# Elastic constant C11 and formation energy of crystals that contain silicon

Calculations with PET-OMat-S in UPET 0.3.1 were carried out for 11 crystals that contain silicon, and the resulting elastic constant C11 and formation energy are tabulated below.

| crystal | C11 (GPa) | formation energy (eV/atom) |
|---|---|---|
| CrRu3Si4 (R3) | 348.9 | -0.5201 |
| Zr2Si4Ge5C (P3m1) | 73.5 | 0.2672 |
| Si3Sn2C (P3m1) | 126.9 | 0.3627 |
| Co2RuMo3Si3 (P3m1) | 261.2 | -0.0696 |
| NbSiC2 (R3m) | 323.8 | 0.1303 |
| HfVSiC (P4/mmm) | 203.1 | 0.1593 |
| Co3MoSi3Ge (R3) | 274.8 | -0.3448 |
| Ti2NbSiC2 (P-6m2) | 339.4 | -0.7755 |
| V6AlSiC4 (P-6m2) | 361.9 | -0.5534 |
| HfPdRuSi2 (I-4m2) | 268.6 | -0.6990 |
| Cr3Si (Pm-3n) | 436.2 | -0.3378 |

A tendency is seen for the formation energy to be lower in crystals whose elastic constant C11 is higher. An exception is Cr3Si: its elastic constant C11 is higher than that of HfPdRuSi2 (436.2 GPa against 268.6 GPa), yet its formation energy is higher (-0.3378 eV/atom against -0.6990 eV/atom). The elastic constant C11 ranges from 73.5 GPa for Zr2Si4Ge5C to 436.2 GPa for Cr3Si.